# Crystals of space group P-6m2: density and mean nearest-neighbour distance

For 13 crystals of space group P-6m2, the density and mean nearest-neighbour distance were calculated with EAM, using LAMMPS, and are given in the following table.

```
crystal,density (g/cm³),mean nearest-neighbour distance (Å)
PdPt5,19.788,2.7359
AgAu2Pd,15.439,2.8142
TiTa,10.688,2.9167
TiTaCu2,10.078,2.6973
Ni2Pd,9.882,2.5526
Al3Cu3Pt2,9.526,2.4513
Ni5Pd,9.410,2.5083
NiCu9,8.850,2.5480
Co2NiCu,8.848,2.5021
MgPb2,8.807,3.3113
FeCo3,8.636,2.5061
Fe9Ni,7.905,2.5468
ZrTi,5.598,2.9892
```

With respect to the density, the extremes are PdPt5 at 19.788 g/cm³ and ZrTi at 5.598 g/cm³. A relation between the mean nearest-neighbour distance and the density is not apparent from these data. A mean density of 13.630 g/cm³ is found for the 4 crystals that contain palladium, and one of 8.771 g/cm³ for the rest.